Computed maximum atomic spin moment and gap between filled and empty levels for iron-doped crystals

The table lists the maximum atomic spin moment and gap between filled and empty levels of 8 iron-doped crystals, calculated with PBE in CP2K. Structural relaxation had been carried out separately, with PBE+D3(BJ).

```
crystal   crystal structure                                                                 defect  max. spin moment of an atom (μB)  gap between filled and empty levels (eV)
WMoSe4                P-6m2   Fe-doped, −1.6% biaxial strain in the (0001) plane, cell of 24 atoms                               2.1                                      0.06
WMo3Se8                Pmm2                                             Fe-doped, cell of 24 atoms                               2.0                                      0.05
MoS2               P6_3/mmc  Fe-doped, +0.75% biaxial strain in the (0001) plane, cell of 24 atoms                               2.0                                      0.06
WMoSe2S2               P3m1                                             Fe-doped, cell of 24 atoms                               2.0                                      0.02
WMoSeS3                P3m1                                             Fe-doped, cell of 24 atoms                               1.9                                      0.00
WS2                P6_3/mmc                                             Fe-doped, cell of 24 atoms                               1.9                                      0.04
WMo3S8                 Pmm2                                             Fe-doped, cell of 24 atoms                               1.9                                      0.00
WMoTeS3                P3m1                                             Fe-doped, cell of 24 atoms                               0.0                                      0.00
```

As a tendency, crystals whose gap between filled and empty levels is larger also have a larger maximum atomic spin moment. An exception is Fe-doped WS2: its gap between filled and empty levels is larger than that of Fe-doped WMoSe2S2 (0.04 eV against 0.02 eV), yet its maximum atomic spin moment is smaller (1.9 μB against 2.0 μB).